# Films that contain magnesium compared by band gap, electron affinity and ionisation energy

The table below holds calculated values of band gap, electron affinity and ionisation energy for 9 films that contain magnesium. All of them come from HSE06 runs in the unnamed plane-wave code. Before these calculations, PBE relaxes the crystal structures.

```
crystal          crystal structure                    film  band gap (eV)  electron affinity (eV)  ionisation energy (eV)
MgSe(110)                rock salt                   5.8 Å            0.9                   4.136                   5.043
MgZn3Cd2O6(100)                 C2                  15.2 Å            2.2                   4.384                   6.604
Mg2ZnO3(001)                  Immm                   9.1 Å            2.8                   2.500                   5.285
MgZn2O3(010)                  Imm2                  14.7 Å            3.2                   3.915                   7.108
Mg2SnO4(100)                  Pbam                  13.0 Å            3.2                   4.406                   7.610
MgO(110)                 rock salt                   9.0 Å            3.4                   2.137                   5.557
Mg2TiSiO6(0001)                  –  9 Å, Si at the surface            5.1                   3.273                   8.345
ScAlMgO4(11-20)                R3m                   6.5 Å            5.1                   1.733                   6.842
MgWO4(010)                    P2/c                   5.8 Å            5.4                   2.880                   8.295
```

- Of all entries, MgWO4(010) reaches the largest band gap (5.4 eV), while MgSe(110) stays at the smallest (0.9 eV).
- A higher ionisation energy tends to go with a larger band gap.
- Mg2SnO4(100) breaks the pattern relative to ScAlMgO4(11-20). Its ionisation energy is higher (7.610 eV against 6.842 eV), and still its band gap is smaller (3.2 eV against 5.1 eV).